The table lists 12 crystals that contain silver with their density and formation energy. All values were calculated with PBEsol in VASP.

```
crystal,structure,density (g/cm³),formation energy (eV/atom)
AgAu3Pt,P1,18.1,-0.01
AgAu,WC type,15.1,-0.04
ErAg4Re,F-43m,12.1,0.43
AgBi3,Cmmm,11.1,0.18
CuAg5Ge2,Pmm2,9.7,0.07
TbCoAgB2,I-4m2,9.4,-0.12
Ta3AgO8,Pmmn,7.7,-2.51
BeAgN,P2_1/c,6.3,-0.22
ZnAg2SnTe4,Aem2,6.0,-0.12
Ag2SeO4,Fddd,5.9,-0.46
ScAgO3,cubic perovskite,5.5,-0.89
AlAgSiTe2Se2,C2,5.1,-0.33
```

The density mostly rises with the formation energy. Crystals with a higher formation energy usually show a higher density. AlAgSiTe2Se2 and Ta3AgO8 go against this tendency. AlAgSiTe2Se2 has the higher formation energy of the two (−0.33 eV/atom against −2.51 eV/atom). Yet its density is lower (5.1 g/cm³ against 7.7 g/cm³).

Split the table by whether the crystals contain oxygen. The 3 that do have a mean density of 6.4 g/cm³. The others average 10.3 g/cm³. The highest density in the table belongs to AgAu3Pt, at 18.1 g/cm³. The lowest belongs to AlAgSiTe2Se2, at 5.1 g/cm³.